Density, shear modulus and Debye temperature of crystals that contain selenium

Listed below are 8 crystals that contain selenium together with their density, shear modulus and Debye temperature, as obtained from calculations with PBEsol in CP2K 2026.2.

| crystal | structure | density (g/cm³) | shear modulus (GPa) | elastic Debye temperature (K) |
|---|---|---|---|---|
| PtGeTeSe | P4/mmm | 9.21 | 44 | 260.7 |
| Pb4Se3S | Pm-3m | 7.85 | 30 | 209.0 |
| Pb4Te2SeS | Pmmm | 7.80 | 28 | 197.6 |
| Pb4SeS3 | Pm-3m | 7.53 | 31 | 221.6 |
| YTlSe2 | R-3m | 6.66 | 26 | 216.2 |
| AlCd2AuSe4 | I-42m | 6.01 | 17 | 189.6 |
| Ba2CuTeSe6 | I4/m | 5.47 | 14 | 175.0 |
| ZnSe | zinc blende | 5.27 | 29 | 276.4 |

Ordering the crystals by Debye temperature shows that the shear modulus mostly follows. Those with a higher Debye temperature usually have a higher shear modulus. A counterexample is provided by ZnSe and Pb4SeS3. The former has the higher Debye temperature, 276.4 K as opposed to 221.6 K, but the lower shear modulus, 29 GPa as opposed to 31 GPa. The Debye temperature ranges from 175.0 K for Ba2CuTeSe6 to 276.4 K for ZnSe.